## The layer spacing and interlayer binding energy of sheets that contain tellurium

This section turns to 12 sheets that contain tellurium, whose layer spacing and interlayer binding energy were computed with PET-OMAD-S+D3(BJ) as implemented in UPET and are listed in the table that follows.

| crystal | form | layer spacing (Å) | binding energy of the two layers (J/m²) |
|---|---|---|---|
| Sb2TeSe2 | turned 180°, Se over Se | 10.3378 | 0.3965 |
| Y2Te2Se | turned 180°, Te over Te | 10.3719 | 0.4364 |
| ScSbTe2Se | parallel, Se over Te | 10.3910 | 0.4442 |
| InTe | turned 180°, Te over In | 8.5180 | 0.4803 |
| GaInTeSe | parallel, Se over a hollow | 8.0521 | 0.4974 |
| BiSbTe2S | parallel, Te over Sb | 9.6942 | 0.6286 |
| Sb2TeSeS | parallel, Te over Sb | 9.5484 | 0.6396 |
| InBiTe2Se | turned 180°, Te over Se | 9.5537 | 0.6652 |
| BiSbTe3 | turned 180°, Te over a deeper Te | 10.0335 | 0.6888 |
| MoTeS | turned 180°, S over Te | 6.7994 | 0.7367 |
| ScBiTeSe2 | parallel, Te over a deeper Se | 9.5375 | 0.7396 |
| WTeS | parallel, S over W | 6.2177 | 1.0546 |

Of all the crystals listed, WTeS shows the highest interlayer binding energy (1.0546 J/m²), while the lowest interlayer binding energy belongs to Sb2TeSe2 (0.3965 J/m²). On the whole, crystals with a higher interlayer binding energy tend to have a smaller layer spacing, although the tendency is not without exceptions. The comparison between BiSbTe3 and InTe does not fit this picture. The interlayer binding energy of BiSbTe3 is 0.6888 J/m², higher than the 0.4803 J/m² of InTe, but the layer spacing of BiSbTe3 is larger, at 10.0335 Å compared with 8.5180 Å. Another case runs against the trend. Although the interlayer binding energy of InBiTe2Se is higher than that of GaInTeSe (0.6652 J/m² versus 0.4974 J/m²), the layer spacing of InBiTe2Se is larger, at 9.5537 Å compared with 8.0521 Å. A close match in interlayer binding energy does not guarantee a similar layer spacing: MoTeS and ScBiTeSe2, with 0.7367 J/m² and 0.7396 J/m², have a layer spacing of 6.7994 Å and 9.5375 Å respectively.